## Distance to the site's neighbours and gap between filled and empty levels for antimony-doped crystals

For 7 antimony-doped crystals, I calculated the distance to the site's neighbours and gap between filled and empty levels with HSE06, using VASP. The values are collected below.

```
crystal     crystal structure                             defect  mean distance to neighbours (Å)  gap between filled and empty levels (eV)
Sn4Se7S                     –  Sb-doped, sheet, cell of 36 atoms                            2.917                                     0.000
AlP               zinc blende         Sb-doped, cell of 54 atoms                            2.564                                     2.133
Mg8SiGe3                Pm-3m         Sb-doped, cell of 24 atoms                            2.916                                     0.000
PbSe2                  I4/mcm         Sb-doped, cell of 24 atoms                            3.075                                     0.000
MgSiP2                  I-42d         Sb-doped, cell of 64 atoms                            2.521                                     0.000
Si3Bi2O9               P6_3/m         Sb-doped, cell of 28 atoms                            2.007                                     5.328
Mg2AlAgTe4              I-42m         Sb-doped, cell of 40 atoms                            2.778                                     0.959
```

Sb-doped Si3Bi2O9 shows the smallest distance to the site's neighbours (2.007 Å), and Sb-doped PbSe2 the largest (3.075 Å). The gap between filled and empty levels and the distance to the site's neighbours broadly move in opposite directions. Crystals with a larger gap between filled and empty levels mostly have a smaller distance to the site's neighbours. One departure from the trend: Sb-doped Mg2AlAgTe4 has a larger gap between filled and empty levels than Sb-doped MgSiP2 (0.959 eV versus 0.000 eV), while its distance to the site's neighbours is larger (2.778 Å versus 2.521 Å). Of the crystals listed, 3 contain silicon. Their mean distance to the site's neighbours is 2.481 Å, while the others have a mean of 2.833 Å.